## Maximum gap near the Fermi level, maximum shift of a host atom, defect formation energy and outward shift of the neighbours of nitrogen vacancies

For 8 nitrogen vacancies, the maximum gap near the Fermi level, maximum shift of a host atom, defect formation energy and outward shift of the neighbours were calculated with r2SCAN, using VASP. The results are given in the following table.

| crystal | crystal structure | defect | max. gap near the Fermi level (eV) | max. shift of a host atom (Å) | defect formation energy (eV) | mean outward shift of neighbours (Å) |
|---|---|---|---|---|---|---|
| InN | zinc blende | N vacancy, cell of 31 atoms | 1.2 | 0.04 | 1.758 | -0.040 |
| Ge3N4 | P31c | N vacancy (site 4 of 4), cell of 27 atoms | 1.5 | 0.08 | 3.016 | -0.083 |
| Ga4InN5 | I-4 | N vacancy (next to 3 Ga and 1 In), cell of 29 atoms | 2.2 | 0.31 | 3.501 | -0.039 |
| ScInN2 | Pmm2 | N vacancy (site 2 of 6), cell of 23 atoms | 1.2 | 0.12 | 3.521 | 0.046 |
| YScAlN3 | Cm | N vacancy (next to 3 Al, 2 Sc and 1 Y), cell of 23 atoms | 0.6 | 0.16 | 3.737 | 0.081 |
| YSc3In2N6 | Amm2 | N vacancy (next to 1 In and 5 Sc), cell of 23 atoms | 1.0 | 0.36 | 3.756 | 0.041 |
| Al2GaIn3N6 | P3m1 | N vacancy (site 2 of 6), cell of 35 atoms | 0.8 | 0.06 | 4.101 | 0.039 |
| Si5SnN8 | R-3m | N vacancy (next to 4 Si), cell of 27 atoms | 0.3 | 0.12 | 5.126 | 0.062 |

Of all entries, the N vacancy in YScAlN3 has the largest outward shift of the neighbours (0.081 Å) and the N vacancy in Ge3N4 the smallest (-0.083 Å). The data indicate that a smaller maximum gap near the Fermi level is usually found alongside a larger outward shift of the neighbours. An exception is found in the N vacancy in ScInN2 and the N vacancy in Al2GaIn3N6: the outward shift of the neighbours of the N vacancy in ScInN2 is larger (0.046 Å against 0.039 Å), but its maximum gap near the Fermi level of 1.2 eV is larger than the 0.8 eV of the N vacancy in Al2GaIn3N6.